## Crystals that contain oxygen, computed density, mean nearest-neighbour distance and band gap

The table below lists the density, mean nearest-neighbour distance and band gap of 10 crystals that contain oxygen, calculated with r2SCAN in GPAW 26.7.0. Not all of the crystals considered need be obtainable in practice. Calculations of this kind do not decide the matter, and some exist only on paper.

<table>
<tr><th>crystal</th><th>density (g/cm³)</th><th>mean nearest-neighbour distance (Å)</th><th>band gap (eV)</th></tr>
<tr><td>Ba3PtO4 (I4/mmm)</td><td>7.5</td><td>2.314</td><td>2.053</td></tr>
<tr><td>BaSrScBiO6 (R3)</td><td>6.7</td><td>2.207</td><td>2.678</td></tr>
<tr><td>Sr2NbInO6 (Fm-3m)</td><td>5.8</td><td>2.166</td><td>4.213</td></tr>
<tr><td>Ba2MnMoO6 (Fm-3m)</td><td>6.3</td><td>2.146</td><td>0.241</td></tr>
<tr><td>NbCu3S2O2 (Cmm2)</td><td>4.1</td><td>2.101</td><td>1.529</td></tr>
<tr><td>Zn2CdHg3O6 (P3m1)</td><td>8.6</td><td>2.072</td><td>0.000</td></tr>
<tr><td>ZrHf2TiO8 (Pmmm)</td><td>7.1</td><td>2.040</td><td>2.588</td></tr>
<tr><td>Ca2TaBiO6 (Amm2)</td><td>4.5</td><td>2.002</td><td>3.467</td></tr>
<tr><td>V2O3 (R-3c)</td><td>4.9</td><td>1.976</td><td>0.000</td></tr>
<tr><td>CsCdCO3F (P-6m2)</td><td>4.9</td><td>1.840</td><td>2.141</td></tr>
</table>

The table does not suggest any clear connection between the mean nearest-neighbour distance and the band gap.